Below are 9 point defects in crystals that contain barium. For each, the maximum gap near the Fermi level, maximum shift of a host atom and outward shift of the neighbours were calculated with PBE, using VASP 6.6.1.

```
crystal,crystal structure,defect,max. gap near the Fermi level (eV),max. shift of a host atom (Å),mean outward shift of neighbours (Å)
BaZrO3,cubic perovskite,"Ba vacancy, cell of 39 atoms",3.35,0.110,0.11
Ba3Hf2SnO9,P-3m1,"Hf-on-Ba antisite (site 1 of 2), cell of 30 atoms",2.18,1.442,0.00
BaSrH4,P4/mmm,"H vacancy, cell of 23 atoms",1.03,0.331,-0.06
Ba2As2Se5,P2_1,"As vacancy (site 4 of 4), cell of 35 atoms",0.66,0.782,0.25
BaSn2PbO6,Amm2,"Pb-on-Sn antisite, cell of 30 atoms",0.65,0.280,0.07
BaSrSb4O12,P2/m,"O vacancy (site 3 of 4), cell of 35 atoms",1.56,0.219,-0.02
Ba2ScTaO6,P4/mmm,"Sc-on-Ba antisite, cell of 30 atoms",2.24,0.384,-0.06
Ba2TaBiO6,I4/m,"Ba vacancy, cell of 29 atoms",2.01,0.570,0.14
BaSrTi2O6,P4/mmm,"Ti vacancy, cell of 29 atoms",1.67,0.228,0.14
```

Knowing the outward shift of the neighbours of a crystal in this table does not tell us much about its maximum gap near the Fermi level.